A look at the maximum atomic spin moment and gap between filled and empty levels of point defects in crystals that contain sulfur

The table below lists the maximum atomic spin moment and gap between filled and empty levels of 10 point defects in crystals that contain sulfur. I calculated all values with LAK in VASP 6.6.1. The structures themselves come from an earlier relaxation with PBEsol.

```
crystal,crystal structure,defect,max. spin moment of an atom (μB),gap between filled and empty levels (eV)
MoS2,–,"12.5% Sb, sheet",0.151,0.00
Cu2ZnSnS4,I-4,"Co-doped, cell of 32 atoms",2.090,0.00
MgS,P6_3mc,"Mg vacancy (site 2 of 4), cell of 47 atoms",0.320,0.07
Mn2SeS,R-3m,"Se vacancy, cell of 27 atoms",4.279,0.04
Ge2SeS,–,"25% Al, sheet",0.241,0.40
ZnIn2S4,spinel,"Zn-on-In antisite, cell of 28 atoms",0.090,0.00
Au3PS3,R3c,"P vacancy, cell of 27 atoms",0.379,0.23
MnS,R-3m,"O-doped, cell of 28 atoms",4.321,1.79
CrAgS2,R3m,"Ag vacancy, −2% biaxial strain in the (0001) plane, cell of 27 atoms",2.969,0.00
ZnS,P4_2/mnm,"H interstitial, cell of 33 atoms",0.262,1.13
```

I looked for a link between the gap between filled and empty levels and the maximum atomic spin moment in these crystals and did not find a clear one.